The electron affinity, band gap, surface energy and mean nearest-neighbour distance of films with (100) faces that contain arsenic

I ran PBEsol calculations in VASP for 10 films with (100) faces that contain arsenic, and the table below gives the electron affinity, band gap, surface energy and mean nearest-neighbour distance that came out of them.

<table>
<tr><th>crystal</th><th>crystal structure</th><th>film</th><th>electron affinity (eV)</th><th>band gap (eV)</th><th>surface energy (J/m²)</th><th>mean nearest-neighbour distance (Å)</th></tr>
<tr><td>GaIn2As2N(100)</td><td>Imm2</td><td>7.7 Å</td><td>4.17</td><td>0.789</td><td>0.376</td><td>2.1748</td></tr>
<tr><td>Ga5As3P2(100)</td><td>Imm2</td><td>5.9 Å</td><td>4.95</td><td>0.195</td><td>0.810</td><td>2.3765</td></tr>
<tr><td>Al2Ga3As5(100)</td><td>I-4m2</td><td>4.0 Å</td><td>3.80</td><td>1.610</td><td>0.609</td><td>2.3988</td></tr>
<tr><td>Zr4As4C(100)</td><td>I4/mmm</td><td>9.3 Å</td><td>4.21</td><td>0.286</td><td>0.665</td><td>2.4510</td></tr>
<tr><td>GaIn2As3(100)</td><td>Imm2</td><td>6.3 Å</td><td>4.62</td><td>0.321</td><td>0.609</td><td>2.5168</td></tr>
<tr><td>Al5Sb3As2(100)</td><td>I-4m2</td><td>8.5 Å</td><td>4.27</td><td>0.647</td><td>0.657</td><td>2.5364</td></tr>
<tr><td>In5As2P3(100)</td><td>I-4m2</td><td>8.4 Å</td><td>4.02</td><td>1.048</td><td>0.613</td><td>2.5463</td></tr>
<tr><td>GaIn4As4P(100)</td><td>I-4m2</td><td>6.3 Å</td><td>4.67</td><td>0.244</td><td>0.630</td><td>2.5574</td></tr>
<tr><td>In3As2P(100)</td><td>I-4m2</td><td>8.5 Å</td><td>4.06</td><td>0.932</td><td>0.577</td><td>2.5759</td></tr>
<tr><td>Ba2PbAs2(100)</td><td>Cmc2_1</td><td>4.5 Å</td><td>1.43</td><td>1.138</td><td>0.401</td><td>2.9576</td></tr>
</table>

The largest band gap belongs to Al2Ga3As5(100) and the smallest band gap belongs to Ga5As3P2(100), with values of 1.610 eV and 0.195 eV. The electron affinity tends to move opposite to the band gap, in the sense that crystals whose band gap is larger mostly have a smaller electron affinity. Not every pair fits, though. Al2Ga3As5(100) has a band gap of 1.610 eV and Ba2PbAs2(100) one of 1.138 eV, so Al2Ga3As5(100) is the one with the larger band gap, and still its electron affinity of 3.80 eV is larger than the 1.43 eV of Ba2PbAs2(100).